### Computed maximum zone-centre phonon frequency without LO shift, bulk modulus and formation energy for crystals that contain selenium

The table below lists the calculated maximum zone-centre phonon frequency without LO shift, bulk modulus and formation energy of 9 crystals that contain selenium. All values were obtained with PET-OMat-S in UPET 0.3.1.

<table>
<tr><th>crystal</th><th>structure</th><th>max. phonon at Γ, no LO shift (cm⁻¹)</th><th>bulk modulus (GPa)</th><th>formation energy (eV/atom)</th></tr>
<tr><td>Pb6TeSe5</td><td>P-6m2</td><td>130.9</td><td>36</td><td>−0.4575</td></tr>
<tr><td>Pb4TeSe2S</td><td>R3m</td><td>187.1</td><td>43</td><td>−0.5153</td></tr>
<tr><td>MgHgTeSe</td><td>P3m1</td><td>233.1</td><td>37</td><td>−0.6228</td></tr>
<tr><td>Zn4CdSe3S2</td><td>R3m</td><td>315.1</td><td>57</td><td>−0.7115</td></tr>
<tr><td>V2SeS</td><td>P-6m2</td><td>332.5</td><td>105</td><td>−0.6702</td></tr>
<tr><td>Mg8Te2Se3S3</td><td>P3m1</td><td>374.6</td><td>43</td><td>−1.1886</td></tr>
<tr><td>Zn3BeSeS3</td><td>P3m1</td><td>519.5</td><td>68</td><td>−0.7823</td></tr>
<tr><td>Ta2SeC</td><td>Imm2</td><td>533.2</td><td>206</td><td>−0.3113</td></tr>
<tr><td>Be3Hg2Se3S2</td><td>R3m</td><td>583.9</td><td>59</td><td>−0.4631</td></tr>
</table>

Of all the entries, Be3Hg2Se3S2 reaches the highest maximum zone-centre phonon frequency without LO shift, 583.9 cm⁻¹, whereas Pb6TeSe5 shows the lowest, 130.9 cm⁻¹. In general, the bulk modulus is higher where the maximum zone-centre phonon frequency without LO shift is higher, although the trend is not strict. An exception is Be3Hg2Se3S2: its maximum zone-centre phonon frequency without LO shift is higher than that of V2SeS (583.9 cm⁻¹ against 332.5 cm⁻¹), yet its bulk modulus is lower (59 GPa against 105 GPa).